The table lists 10 crystals that contain sodium with their effective electron mass, mean nearest-neighbour distance and effective hole mass. We calculated these values with PBEsol+D3, using SIESTA 5.4.2.

| crystal | structure | electron mass (mₑ) | mean nearest-neighbour distance (Å) | hole mass (mₑ) |
|---|---|---|---|---|
| NaClO3 | P2_1/m | 2.09 | 1.6980 | 2.4 |
| NaH | rock salt | 0.45 | 2.3668 | 1.4 |
| NaLiS2 | P3m1 | 0.52 | 2.4449 | 1.2 |
| NaCl | rock salt | 0.39 | 2.7924 | 1.2 |
| Na3BrCl2 | P-3m1 | 0.36 | 2.8256 | 1.1 |
| NaBr | rock salt | 0.30 | 2.9379 | 0.9 |
| Na2Te | antifluorite | 0.22 | 3.1045 | 0.6 |
| CsK3Na4Se4 | P-43m | 0.28 | 3.1351 | 2.9 |
| NaI | rock salt | 0.26 | 3.1561 | 0.7 |
| Cs3KNa4Se4 | P-43m | 0.28 | 3.2461 | 1.7 |

In most cases, the crystals with a larger effective electron mass have a smaller mean nearest-neighbour distance. Cs3KNa4Se4 and Na2Te run against this trend. Cs3KNa4Se4 has the larger effective electron mass (0.28 mₑ against 0.22 mₑ). Yet its mean nearest-neighbour distance is larger (3.2461 Å against 3.1045 Å). At 3.2461 Å, Cs3KNa4Se4 shows the largest mean nearest-neighbour distance of the set. NaClO3 shows the smallest, with 1.6980 Å. Moving one element down its group gives NaCl 2.7924 Å, NaBr 2.9379 Å, NaI 3.1561 Å. The mean nearest-neighbour distance increases steadily.